The effective electron mass, mean nearest-neighbour distance and effective hole mass shown for the following 12 crystals that contain gallium were obtained by calculation, with PBEsol as the method and CP2K 2026.2 as the code.

| crystal | structure | electron mass (mₑ) | mean nearest-neighbour distance (Å) | hole mass (mₑ) |
|---|---|---|---|---|
| Ga2AsP | Pmn2_1 | 0.2 | 2.3848 | 0.1 |
| Al3GaIn6P10 | C2 | 0.1 | 2.4688 | 0.2 |
| AlGaInP3 | P3m1 | 0.1 | 2.3975 | 0.2 |
| Al2Ga3InP6 | Cm | 0.1 | 2.3783 | 0.2 |
| GaAlP2 | R3m | 0.3 | 2.3714 | 0.3 |
| ScGa2InS6 | P-3m1 | 0.2 | 2.4618 | 0.4 |
| LiGaS2 | I-42d | 0.3 | 2.3193 | 0.6 |
| ScGa2BP4 | Pm | 0.5 | 2.1981 | 0.6 |
| Lu2GaInO6 | P-6m2 | 0.3 | 2.0593 | 1.2 |
| AlGaO3 | R3c | 0.3 | 1.8960 | 1.5 |
| Al2GaInO6 | R3 | 0.3 | 1.9191 | 1.8 |
| ScAlGa2In4O12 | P1 | 0.2 | 1.9507 | 2.5 |

At 2.4688 Å, the mean nearest-neighbour distance of Al3GaIn6P10 is the largest in the set. At the other end is AlGaO3, with 1.8960 Å. In most cases, a crystal whose mean nearest-neighbour distance is larger has a smaller effective hole mass. The trend does not hold for ScGa2InS6 and Al2Ga3InP6. Although ScGa2InS6 has a larger mean nearest-neighbour distance (2.4618 Å versus 2.3783 Å), its effective hole mass is larger, at 0.4 mₑ compared with 0.2 mₑ. A further case is Al3GaIn6P10 compared with Ga2AsP. Although Al3GaIn6P10 has the larger mean nearest-neighbour distance (2.4688 Å versus 2.3848 Å), its effective hole mass is larger, at 0.2 mₑ versus 0.1 mₑ.